We calculated change in volume per atom, substitution energy and distance to the site's neighbours for 17 iron-doped crystals with r2SCAN, using VASP. The table gives the results.

```
crystal    crystal structure                      defect  change in volume (%)  substitution energy (eV)  mean distance to neighbours (Å)
CrO2                P4_2/mnm  Fe-doped, cell of 24 atoms                 -0.82                      2.74                           1.8865
SiC              zinc blende  Fe-doped, cell of 54 atoms                  0.14                      3.74                           1.9016
HfSn3O8                 Pmmm  Fe-doped, cell of 24 atoms                 -2.73                      2.71                           1.9469
InN                 wurtzite  Fe-doped, cell of 36 atoms                 -1.51                      0.60                           1.9992
Si5SnC6                 P31m  Fe-doped, cell of 36 atoms                  0.80                      3.57                           2.0104
Ba2HfTiO6              Fm-3m  Fe-doped, cell of 40 atoms                 -1.64                      8.19                           2.0162
LiO                 P6_3/mmc  Fe-doped, cell of 72 atoms                  0.80                      2.97                           2.0331
NiF2                  rutile  Fe-doped, cell of 24 atoms                  1.06                     -0.33                           2.0482
MoN                 P6_3/mmc  Fe-doped, cell of 32 atoms                 -0.47                      0.85                           2.1675
MgMnO2                  C2/m  Fe-doped, cell of 32 atoms                 -0.50                      1.32                           2.1811
InP              zinc blende  Fe-doped, cell of 32 atoms                 -1.61                      1.34                           2.3664
CrCo2Si              Heusler  Fe-doped, cell of 32 atoms                  0.05                     -0.50                           2.3983
Al5Ni2              P6_3/mmc  Fe-doped, cell of 28 atoms                 -0.24                      0.79                           2.4129
GaAs             zinc blende  Fe-doped, cell of 32 atoms                 -0.10                      1.63                           2.4271
AlGa2As3                P3m1  Fe-doped, cell of 24 atoms                 -0.06                      1.70                           2.4322
Al3NiPt                 P3m1  Fe-doped, cell of 30 atoms                 -1.31                      2.79                           2.5426
Ta2Si                 I4/mcm  Fe-doped, cell of 24 atoms                 -0.30                      1.14                           2.5640
```

Of the crystals listed, Fe-doped NiF2 has the largest change in volume per atom (1.06 %) and Fe-doped HfSn3O8 the smallest change in volume per atom (-2.73 %). The distance to the site's neighbours and the change in volume per atom show no clear relation in this table.

All defects are neutral. Their energies refer to exchange of atoms with the pure elements.